# Crystals of space group R-3m that contain lithium: mean nearest-neighbour distance and density

Below are the mean nearest-neighbour distance and density of 18 crystals of space group R-3m that contain lithium. They were calculated with PET-OMat-S. The program was UPET. The mean atomic mass is not a result of the calculations. It follows from the formula of each crystal.

| crystal | mean nearest-neighbour distance (Å) | mean atomic mass (u) | density (g/cm³) |
|---|---|---|---|
| Li | 3.046 | 6.9 | 0.575 |
| Li3Al2 | 2.724 | 15.0 | 1.543 |
| Li2HCl | 2.318 | 12.6 | 1.587 |
| Li5BrCl4 | 2.601 | 25.6 | 2.394 |
| LiScS2 | 2.605 | 29.0 | 2.675 |
| NaLiSb2F12 | 1.951 | 31.3 | 3.017 |
| LiVS2 | 2.434 | 30.5 | 3.417 |
| Li7Ag2N3 | 2.059 | 25.5 | 3.586 |
| Li2Mn3NiO8 | 1.944 | 26.1 | 4.248 |
| Li3Fe3NiO8 | 1.988 | 25.0 | 4.260 |
| Li3VNi3O8 | 1.965 | 25.1 | 4.329 |
| Li3Ni3AgO8 | 2.020 | 28.9 | 4.889 |
| LiSbTe2 | 3.051 | 96.0 | 5.539 |
| LiHoSe2 | 2.843 | 82.5 | 5.934 |
| LiRhO2 | 2.104 | 35.5 | 6.095 |
| LiAl2AgPd4 | 2.594 | 74.3 | 8.423 |
| Li2Cd4NiPt | 2.752 | 89.7 | 8.805 |
| LiAl2AuPd4 | 2.586 | 85.4 | 9.627 |

- The density ranges from 0.575 g/cm³ for Li to 9.627 g/cm³ for LiAl2AuPd4.
- Where the mean atomic mass is higher, the density is usually higher too.
- LiScS2 and Li3Fe3NiO8 form an exception. LiScS2 has the higher mean atomic mass of the two, with 29.0 u against 25.0 u. Its density, however, is lower, with 2.675 g/cm³ against 4.260 g/cm³.
- The atoms of LiScS2 are heavier than those of Li3Fe3NiO8. Even so, LiScS2 has the lower density. Its atoms take up more room: 18.00 Å³ per atom compared with 9.75 Å³. Density is mean atomic mass divided by volume per atom. The larger volume therefore accounts for the result.
- 3 crystals in the table contain aluminium. Their mean density is 6.531 g/cm³. The mean for the other crystals is 4.090 g/cm³.

Whether each of these crystals can be made is not shown by these calculations. Some have so far existed only on paper.